Each row of the table below is one of 7 point defects in crystals that contain bismuth. The columns give the distance to the site's neighbours and change in volume per atom, which we calculated with r2SCAN in VASP 6.6.1.

```
crystal   crystal structure                      defect  mean distance to neighbours (Å)  change in volume (%)
AlBiO3                  R3c                      25% Hf                           2.1322                 -1.94
RuBiO3                  R3c  Sn-doped, cell of 30 atoms                           2.2467                 -1.91
BiSbO4                 Cmmm  Cl-doped, cell of 24 atoms                           2.5105                  2.73
Bi2SbSe3              P-3m1  Ge-doped, cell of 24 atoms                           2.9114                 -1.02
InAu2Bi               P-6m2  Cd-doped, cell of 32 atoms                           2.9189                 -0.28
Bi5Sb3                  R3m                      20% Sn                           2.9782                 -1.92
RbBi2           cubic Laves                    6.25% Cd                           3.3204                 -1.66
```

We looked for a trend between the distance to the site's neighbours and the change in volume per atom and did not find one in this table.